Calculated density of states near the Fermi level and mean nearest-neighbour distance for films that contain hafnium

We calculated the density of states near the Fermi level and mean nearest-neighbour distance of 10 films that contain hafnium with PBEsol, using the unnamed code, and collect the values below.

```
crystal,crystal structure,film,DOS within 0.2 eV of the Fermi level (states/eV per atom),mean nearest-neighbour distance (Å)
Hf5Ti2B14(10-11),–,"15 Å, Ti at the surface",0.200,1.9994
HfVB2(100),Pmn2_1,9.2 Å,0.567,2.0289
Hf10Hg2Pd3(100),–,"8 Å, Hg at the surface",1.044,2.8408
HfWN2(11-20),P-6m2,8.8 Å,0.468,2.1099
HfTi2NbN4(010),C2/m,6.1 Å,0.515,2.0174
Hf2In4Tl(100),–,"10 Å, Tl at the surface",0.736,2.9554
HfMnGe(10-10),P-62m,11.3 Å,0.867,2.5443
Hf4Nb2Si3(100),–,"10 Å, Nb at the surface",0.953,2.6500
HfTiN(100),Cmmm,3.5 Å,0.734,2.0926
Hf4N3(100),I4/mmm,9.0 Å,0.599,2.1841
```

Crystals with a larger mean nearest-neighbour distance mostly have a higher density of states near the Fermi level as well. HfWN2(11-20) and HfVB2(100) go against this tendency. HfWN2(11-20) has the larger mean nearest-neighbour distance (2.1099 Å against 2.0289 Å), yet its density of states near the Fermi level, 0.468 states/eV per atom, is lower than that of HfVB2(100), 0.567 states/eV per atom. Likewise, Hf2In4Tl(100) has a larger mean nearest-neighbour distance than Hf4Nb2Si3(100) (2.9554 Å against 2.6500 Å), and still its density of states near the Fermi level is lower: 0.736 states/eV per atom for Hf2In4Tl(100), 0.953 states/eV per atom for Hf4Nb2Si3(100). At the top of the mean nearest-neighbour distance range stands Hf2In4Tl(100) with 2.9554 Å. At the bottom stands Hf5Ti2B14(10-11) with 1.9994 Å.